Below, 9 crystals that contain nitrogen with their band gap, effective electron mass and mean nearest-neighbour distance, each value calculated at the LAK level in VASP 6.6.1.

| crystal | band gap (eV) | electron mass (mₑ) | mean nearest-neighbour distance (Å) |
|---|---|---|---|
| Sc2GaN3 (P-3m1) | 1.4 | 0.449 | 2.2113 |
| MgSiN2 (I-42d) | 4.5 | 0.431 | 1.8376 |
| BaZnNF (P4/nmm) | 2.1 | 0.327 | 2.3905 |
| Al6AsN5 (P31m) | 3.8 | 0.310 | 1.9432 |
| Ge3N4 (P6_3/m) | 2.8 | 0.256 | 1.8455 |
| YGaN2 (P-4m2) | 1.1 | 0.244 | 2.0936 |
| InBN2 (P-4m2) | 1.3 | 0.193 | 1.8011 |
| YAlIn2N4 (Cm) | 1.3 | 0.188 | 2.0478 |
| Sr2CaSbN (P4/mmm) | 0.4 | 0.157 | 2.7506 |

Crystals with a larger effective electron mass tend to have a larger band gap as well, though not without exceptions. Sc2GaN3 goes against this: its effective electron mass is larger than that of Al6AsN5 (0.449 mₑ against 0.310 mₑ), yet its band gap is smaller (1.4 eV against 3.8 eV).